Here we collect calculated values of the minimum direct gap, elastic constant C33 and elastic constant C44 for 21 crystals of space group P3m1 that contain sulfur. Every value comes from PBE+D3(BJ) calculations run in the unnamed code.

| crystal | minimum direct gap (eV) | C33 (GPa) | C44 (GPa) |
|---|---|---|---|
| Sn3SeS5 | 1.199 | 29.7 | 11.0 |
| Sn2Se3S | 0.934 | 30.6 | 10.9 |
| Al4Te2SeS | 1.195 | 33.4 | 9.4 |
| Ga4Te2SeS | 0.290 | 33.9 | 10.0 |
| GaIn3Se3S | 0.401 | 34.6 | 10.0 |
| In4TeSe2S | 0.264 | 34.6 | 10.3 |
| In2SeS | 0.492 | 34.9 | 10.5 |
| Al4Se3S | 2.229 | 37.0 | 8.5 |
| SiSeS | 1.450 | 37.2 | 12.0 |
| Ga3InSe2S2 | 0.943 | 38.0 | 9.4 |
| Ga3InSeS3 | 1.103 | 38.4 | 9.3 |
| Hf4SeS7 | 0.892 | 42.3 | 12.0 |
| Hf3SeS5 | 1.323 | 43.4 | 12.2 |
| Hf2SeS3 | 1.339 | 43.5 | 12.3 |
| HfSeS | 1.566 | 44.0 | 12.7 |
| Hf2Se3S | 1.217 | 44.9 | 13.4 |
| Zr2SeS3 | 1.008 | 46.2 | 12.9 |
| ZrHf2Se5S | 0.871 | 46.3 | 13.8 |
| Zr2Se3S | 0.886 | 48.0 | 14.3 |
| MoSeS | 0.826 | 64.1 | 21.1 |
| ScInCS | 1.119 | 90.2 | 11.1 |

In this table there is no clear relation between the elastic constant C33 and the minimum direct gap. Of the crystals listed, Al4Se3S has the largest minimum direct gap (2.229 eV) and In4TeSe2S the smallest (0.264 eV). Compare Al4Te2SeS and Ga4Te2SeS: their elastic constants C33 are almost equal, at 33.4 GPa and 33.9 GPa, whereas their minimum direct gaps differ markedly, at 1.195 eV and 0.290 eV.